Calculations with SevenNet-0+D3(BJ) in SevenNet provide the maximum shift of a host atom and defect formation energy of the 7 oxygen interstitials gathered in the table below.

| crystal | crystal structure | defect | max. shift of a host atom (Å) | defect formation energy (eV) |
|---|---|---|---|---|
| ZnGeN2 | R-3m | O interstitial, cell of 29 atoms | 0.314 | 0.22 |
| AlGa2Te3 | C2/m | O interstitial, cell of 37 atoms | 0.341 | −3.33 |
| YAuO2 | P6_3/mmc | O interstitial, cell of 33 atoms | 0.468 | −0.13 |
| SiC | P3m1 | O interstitial, cell of 41 atoms | 0.487 | 0.50 |
| LiBO2 | I-42d | O interstitial, cell of 33 atoms | 0.688 | 2.58 |
| SnSiO4 | Cmmm | O interstitial, cell of 25 atoms | 0.724 | 1.42 |
| Hf3SnO8 | P-43m | O interstitial, cell of 25 atoms | 1.105 | 1.52 |

Comparing the maximum shift of a host atom with the defect formation energy, one finds that the two mostly rise together, a larger maximum shift of a host atom going with a higher defect formation energy in most of the table. Compare the O interstitial in AlGa2Te3 and the O interstitial in ZnGeN2. Although the maximum shift of a host atom of the O interstitial in AlGa2Te3 is larger (0.341 Å against 0.314 Å), its defect formation energy (−3.33 eV) is lower than the 0.22 eV of the O interstitial in ZnGeN2. The maximum shifts of a host atom range from 0.314 Å for the O interstitial in ZnGeN2 up to 1.105 Å for the O interstitial in Hf3SnO8. A mean maximum shift of a host atom of 0.746 Å is found for the 4 crystals that contain oxygen, and of 0.381 Å for the rest.

The defect energies assume neutral defects and atoms exchanged with the pure elements.